Ionisation energy and electron affinity across a set of films that contain gold

The table lists ionisation energy and electron affinity for 6 films that contain gold. All values were calculated with r2SCAN in VASP. The calculations start from structures that had already been relaxed with PBEsol.

| crystal | crystal structure | film | ionisation energy (eV) | electron affinity (eV) |
|---|---|---|---|---|
| RbAuS(100) | Cmcm | 16.5 Å | 4.304 | 2.04 |
| K3AuGe4(100) | Pmmn | 9.9 Å | 2.929 | 2.87 |
| Cs2AgAuCl4(001) | – | 11 Å, Au at the surface | 5.325 | 3.34 |
| AgAuSe2(010) | – | 8 Å, Ag at the surface | 4.559 | 4.28 |
| Au2S3(010) | Fdd2 | 10.6 Å | 5.365 | 4.91 |
| AuSe(010) | C2/m | 7.5 Å | 5.064 | 5.04 |

The ionisation energy is highest for Au2S3(010) (5.365 eV) and lowest for K3AuGe4(100) (2.929 eV). Sorting by electron affinity gives a rough picture of the ionisation energy. Crystals with a larger electron affinity mostly also have a higher ionisation energy. Compare K3AuGe4(100) with RbAuS(100). The electron affinity is 2.87 eV for K3AuGe4(100) and 2.04 eV for RbAuS(100), so it is larger for K3AuGe4(100). The ionisation energy is 2.929 eV for K3AuGe4(100) and 4.304 eV for RbAuS(100), which is lower for K3AuGe4(100).